For 9 films with (010) faces, the electron affinity, ionisation energy and minimum direct gap were calculated with PBEsol using SIESTA, and the results are collected in the table below. Structural relaxation had been carried out beforehand with r2SCAN, and the resulting structures were used without further change.

| crystal | crystal structure | film | electron affinity (eV) | ionisation energy (eV) | minimum direct gap (eV) |
|---|---|---|---|---|---|
| Ga2InSb3(010) | Imm2 | 13.5 Å | 3.8 | 4.42 | 0.64 |
| AlGaIn4N6(010) | Cm | 10.2 Å | 4.3 | 5.05 | 0.74 |
| ZnHg2Te3(010) | Imm2 | 6.7 Å | 3.6 | 4.98 | 1.41 |
| SrSnS2(010) | P2_1/c | 11.7 Å | 2.2 | 3.84 | 1.67 |
| TaVO5(010) | P2_1/m | 7.4 Å | 4.8 | 6.43 | 1.72 |
| Lu2Se3(010) | Immm | 5.5 Å | 3.8 | 5.66 | 1.95 |
| AlGa2As3(010) | Cmc2_1 | 3.5 Å | 3.2 | 5.41 | 2.40 |
| Nb2O5(010) | Pmmn | 6.4 Å | 4.0 | 5.73 | 2.74 |
| HfO2(010) | Pca2_1 | 15.0 Å | 3.3 | 6.99 | 3.71 |

The minimum direct gap and the ionisation energy tend to increase together: crystals with a larger minimum direct gap mostly show a higher ionisation energy. SrSnS2(010) departs from this tendency: its minimum direct gap is larger than that of AlGaIn4N6(010) (1.67 eV against 0.74 eV), yet its ionisation energy is lower (3.84 eV against 5.05 eV). The largest minimum direct gap in the table belongs to HfO2(010), at 3.71 eV, while the smallest is that of Ga2InSb3(010), at 0.64 eV. The 3 crystals that contain oxygen have a mean minimum direct gap of 2.72 eV, against 1.47 eV for the remaining crystals.